Band gaps of crystals of space group Cm

For 11 crystals of space group Cm, the band gaps were calculated with LDA. The calculations were run in VASP 6.6.1, and the results are collected in the table. Prior to these calculations, the structures were relaxed with r2SCAN+rVV10. Unlike the other columns, the mean atomic mass follows directly from the formula.

| crystal | mean atomic mass (u) | band gap (eV) |
|---|---|---|
| NbMoTe4 | 116.54 | 0.00 |
| W2Te3Se | 138.24 | 0.81 |
| AgCNO | 37.47 | 2.20 |
| NbMoSe4 | 84.12 | 0.00 |
| W2Mo2TeSe7 | 103.33 | 0.85 |
| W4Te3S5 | 106.54 | 0.74 |
| PtSn2Se3S3 | 85.07 | 0.82 |
| NbMoS4 | 52.85 | 0.00 |
| GaInSbN | 80.08 | 0.00 |
| W4Te5Se3 | 134.19 | 0.85 |
| GeBiSbTe4 | 130.54 | 0.28 |

Although the band gap is nearly the same for W2Te3Se (0.81 eV) and PtSn2Se3S3 (0.82 eV), their mean atomic mass is not: 138.24 u for W2Te3Se, 85.07 u for PtSn2Se3S3. When the band gap and the mean atomic mass are compared across the table, no consistent relation is found. Among the listed crystals, 3 contain niobium. Their mean band gap is 0.00 eV, against 0.82 eV for the others.

Calculations of this kind do not show whether all of these crystals can be made. Some of them exist only on paper.